# Computed volume per atom and density of states near the Fermi level for a set of crystals of space group P4/mmm

Using VASP at the rSCAN level, we have calculated the volume per atom and density of states near the Fermi level of 12 crystals of space group P4/mmm. The results are collected in the table below.

| crystal | volume per atom (Å³) | DOS within 0.2 eV of the Fermi level (states/eV per atom) |
|---|---|---|
| FeNi | 11.087 | 0.605 |
| VO2F | 12.439 | 0.252 |
| AgAu | 17.368 | 0.282 |
| V3Re | 13.456 | 1.062 |
| VPbNO2 | 11.535 | 0.274 |
| CoNiRu2 | 12.320 | 0.914 |
| LiLaAg2 | 23.351 | 0.644 |
| ZrHfN2 | 11.729 | 0.304 |
| NbNi2Rh | 12.869 | 0.462 |
| NaPbO2 | 13.703 | 0.165 |
| SrAl2SnO6 | 10.130 | 0.177 |
| SbO2F | 14.542 | 0.092 |

Comparison of the volume per atom with the density of states near the Fermi level reveals no consistent trend across these crystals. Of the crystals considered, LiLaAg2 has the largest volume per atom, at 23.351 Å³, whereas SrAl2SnO6 has the smallest, at 10.130 Å³.